Calculations with mBJ in VASP gave the effective hole mass and effective electron mass for 6 crystals that contain lutetium, which are tabulated below. All calculations used structures previously relaxed with PBE.

```
crystal           hole mass (mₑ)  electron mass (mₑ)
LuYAl2O6 (P-3m1)            1.74                 0.5
LuScO3 (C2/m)               1.94                 1.7
LuAl2BiO6 (R3)              1.73                 0.5
LuTa2AlO8 (P2)              2.34                 2.2
LuScTa2O8 (P2)              2.36                 2.1
Lu2O3 (P-3m1)               1.02                 0.5
```

Across the table, the effective electron mass and the effective hole mass mostly increased together. The tendency did not hold for LuTa2AlO8 compared with LuScTa2O8: with a larger effective electron mass (2.2 mₑ against 2.1 mₑ), LuTa2AlO8 had a smaller effective hole mass, 2.34 mₑ against 2.36 mₑ.